### How point defects in crystals that contain nitrogen compare in change in volume per atom and distance to the site's neighbours

For 10 point defects in crystals that contain nitrogen, we calculated the change in volume per atom and distance to the site's neighbours. The calculations used PBE and were carried out in Quantum ESPRESSO 7.5.

| crystal | crystal structure | defect | change in volume (%) | mean distance to neighbours (Å) |
|---|---|---|---|---|
| ZrHf4CN4 | R3m | 25% As | 12.09 | 2.7333 |
| HfN | rock salt | P-doped, cell of 32 atoms | 3.39 | 2.4285 |
| YSc2N3 | P-3m1 | 5.56% C | 0.64 | 2.3195 |
| ScN | rock salt | 3.7% O | -0.22 | 2.2946 |
| Al2PN | P3m1 | 25% Cd | 2.87 | 2.2475 |
| AlGa4InN6 | P3m1 | P-doped, cell of 48 atoms | 2.85 | 2.2116 |
| TaNb3N4 | P-6m2 | W-doped, cell of 32 atoms | -0.43 | 2.2058 |
| Si3N4 | I-43d | 8.33% Sb | 5.29 | 2.1018 |
| Al3GaIn2N6 | P31m | Zn-doped, cell of 36 atoms | -1.61 | 2.0431 |
| BC2N | P222_1 | 12.5% S | 5.24 | 1.8003 |

For this set of crystals, the change in volume per atom does not track the distance to the site's neighbours. The distance to the site's neighbours spans a range from 1.8003 Å for BC2N with 12.5% S to 2.7333 Å for ZrHf4CN4 with 25% As.